### Crystals that contain chlorine: volume per atom, density and maximum zone-centre phonon frequency without LO shift

This table gives calculated volume per atom, density and maximum zone-centre phonon frequency without LO shift for 6 crystals that contain chlorine. The method is PBEsol, and the calculations were done in GPAW 26.7.0.

```
crystal    structure  volume per atom (Å³)  density (g/cm³)  max. phonon at Γ, no LO shift (cm⁻¹)
KAl2TlCl8       Cmmm                25.517             3.15                                388.48
Sc3Si2Cl       P-3m1                19.724             3.18                                365.60
Mg2AsCl         P3m1                22.832             2.89                                332.44
Cs2PbCl6       Fm-3m                31.254             4.05                                265.09
CsICl2          R-3m                34.154             4.02                                264.42
Cs5Br4Cl        I4/m                45.495             3.72                                101.12
```

- There is a broad trend in the table. A larger volume per atom tends to go with a lower maximum zone-centre phonon frequency without LO shift, though not in every case.
- Compare KAl2TlCl8 with Sc3Si2Cl. With 25.517 Å³ against 19.724 Å³, KAl2TlCl8 has the larger volume per atom. Its maximum zone-centre phonon frequency without LO shift, however, is higher, at 388.48 cm⁻¹ against 365.60 cm⁻¹.
- Crystals that contain caesium, 3 in all, average 210.21 cm⁻¹ in maximum zone-centre phonon frequency without LO shift, against 362.17 cm⁻¹ for the rest.